The following data cover 16 films that contain calcium. For each crystal they give the density of states near the Fermi level and surface energy, calculated with PBE in VASP 6.6.1.

| crystal | crystal structure | film | DOS within 0.2 eV of the Fermi level (states/eV per atom) | surface energy (J/m²) |
|---|---|---|---|---|
| Ca3Cu2Cl2O4(101) | I4/mmm | 3.8 Å | 0.317 | 0.676 |
| Ca2N(11-20) | R-3m | 9.0 Å | 0.342 | 0.821 |
| CaSi2(11-20) | CdI2 type | 3.9 Å | 0.409 | 0.831 |
| Ca3Al2GaSb(100) | Imm2 | 6.5 Å | 0.436 | 0.697 |
| Ca2ZnPt(010) | Amm2 | 6.3 Å | 0.455 | 0.735 |
| Ca2MgPdPt(100) | Imm2 | 6.5 Å | 0.457 | 0.943 |
| CaBe2Ge2(100) | P4/nmm | 4.0 Å | 0.496 | 0.879 |
| CaCo2P2(100) | I4/mmm | 7.7 Å | 0.541 | 1.235 |
| CaZrGa2Pb2(010) | Amm2 | 8.7 Å | 0.590 | 0.626 |
| CaN2(100) | I4/mmm | 9.0 Å | 0.593 | 0.549 |
| CaYAgGe(100) | C2/m | 5.5 Å | 0.642 | 0.600 |
| CaSb2(010) | P2_1/m | 6.4 Å | 0.864 | 0.647 |
| CaMn2Pb2(100) | I4/mmm | 9.0 Å | 0.892 | 0.679 |
| Ca6MgAu(100) | C2/m | 17.7 Å | 1.012 | 0.436 |
| CaGa2(11-20) | P6/mmm | 6.5 Å | 1.036 | 0.954 |
| CaLa5(010) | C2/m | 3.8 Å | 2.172 | 0.835 |

The density of states near the Fermi level varies without a clear dependence on the surface energy.